## Crystals of three elements: Young's modulus and Poisson's ratio

Here are the Young's modulus and Poisson's ratio for 9 crystals of three elements. All values were calculated with PET-OMat-S+D3(BJ), using UPET.

```
crystal      structure  Young's modulus (GPa)  Poisson's ratio
Cd8Te7Se          Pmm2                     32            0.367
ZnPbI4            P3m1                     14            0.354
YTaCl8              P2                     13            0.303
Ga5InSb6          P3m1                     64            0.280
Ga3AlAs4         P-43m                    100            0.255
Ga2AsP           P-4m2                    111            0.254
Ge3Sn3N8          Imm2                    292            0.239
LuNiSb    half-Heusler                    174            0.220
GaAsP2              Cm                     98            0.205
```

Crystals with a higher Poisson's ratio mostly have a lower Young's modulus. This does not hold for Cd8Te7Se and YTaCl8. Although Cd8Te7Se has a higher Poisson's ratio, 0.367 against 0.303, its Young's modulus of 32 GPa is higher than the 13 GPa of YTaCl8. Of Ga2AsP and GaAsP2, Ga2AsP has the higher Poisson's ratio, 0.254 to 0.205, and still its Young's modulus (111 GPa) is higher than that of GaAsP2 (98 GPa). So this pair breaks the tendency too. The lowest Young's modulus belongs to YTaCl8, at 13 GPa. The highest belongs to Ge3Sn3N8, at 292 GPa.